For 15 crystals of four elements, we calculated the refractive index and minimum direct gap with PBE, using VASP 6.6.1, and the results are collected in the table below.

| crystal | long-wavelength refractive index | minimum direct gap (eV) |
|---|---|---|
| SiGe3N4O2 (P1) | 1.984 | 3.1 |
| Pb2BrClF2 (P4mm) | 2.188 | 3.0 |
| YAl2InN4 (P-42m) | 2.516 | 1.8 |
| Y2ScInN4 (C2/m) | 3.068 | 1.4 |
| LaNbSi2O8 (I-4m2) | 2.151 | 2.4 |
| KLaTi2O6 (Fm-3m) | 2.595 | 1.7 |
| Ba2LiReO6 (Fm-3m) | 2.172 | 1.9 |
| LaTiTaO6 (P312) | 2.221 | 3.5 |
| LaLu2YO6 (P-3m1) | 2.031 | 3.2 |
| Sr2ScTaO6 (Pmm2) | 2.176 | 1.7 |
| Li2NbBiO6 (R-3) | 2.639 | 1.5 |
| Ca2InAgO4 (P4/mmm) | 2.117 | 1.7 |
| Ca2TaBiO6 (Pmm2) | 2.053 | 2.1 |
| LaTiBiO6 (P312) | 2.367 | 1.8 |
| CsRbLi4I6 (C2/m) | 1.821 | 3.6 |

Among these crystals, Y2ScInN4 has the highest refractive index at 3.068, while CsRbLi4I6 has the lowest at 1.821. As a rule, though not without exceptions, a higher refractive index goes along with a smaller minimum direct gap in this set.

Compare LaTiTaO6 with Ca2InAgO4. The refractive index is higher for LaTiTaO6 (2.221 against 2.117), but the minimum direct gap of LaTiTaO6 is larger (3.5 eV against 1.7 eV). The comparison of YAl2InN4 with Sr2ScTaO6 departs from the tendency as well, since YAl2InN4 has the higher refractive index, 2.516 compared with 2.176, while its minimum direct gap is larger, at 1.8 eV against 1.7 eV.